For 9 crystals of four elements, this entry gives formation energies as obtained from PBEsol calculations in ABINIT. The column of mean atomic masses is taken from the formulas and not from the calculations.

<table>
<tr><th>crystal</th><th>structure</th><th>mean atomic mass (u)</th><th>formation energy (eV/atom)</th></tr>
<tr><td>TiSiN2O</td><td>Cc</td><td>24</td><td>-1.80</td></tr>
<tr><td>Li2TaNbO6</td><td>R3</td><td>38</td><td>-2.71</td></tr>
<tr><td>ScGa2InO6</td><td>Cm</td><td>40</td><td>-2.18</td></tr>
<tr><td>CaTi2PbO6</td><td>P4/mmm</td><td>44</td><td>-2.78</td></tr>
<tr><td>Zr4Nb2C3N3</td><td>P-3m1</td><td>52</td><td>-1.32</td></tr>
<tr><td>TiTa2VSi8</td><td>Cm</td><td>57</td><td>-0.43</td></tr>
<tr><td>ZrHf2Sn3N8</td><td>C2/m</td><td>65</td><td>-0.81</td></tr>
<tr><td>Cs2AgSbCl6</td><td>P4/mmm</td><td>71</td><td>-1.31</td></tr>
<tr><td>AlGaIn6Se8</td><td>P-42m</td><td>89</td><td>-0.48</td></tr>
</table>

In most cases, a crystal whose formation energy is higher also has a higher mean atomic mass. Against the trend, TiSiN2O combines a higher formation energy than CaTi2PbO6 (-1.80 eV/atom versus -2.78 eV/atom) with a lower mean atomic mass (24 u versus 44 u). Likewise, TiTa2VSi8 has a higher formation energy than Cs2AgSbCl6 (-0.43 eV/atom compared with -1.31 eV/atom), while its mean atomic mass is lower, at 57 u against 71 u.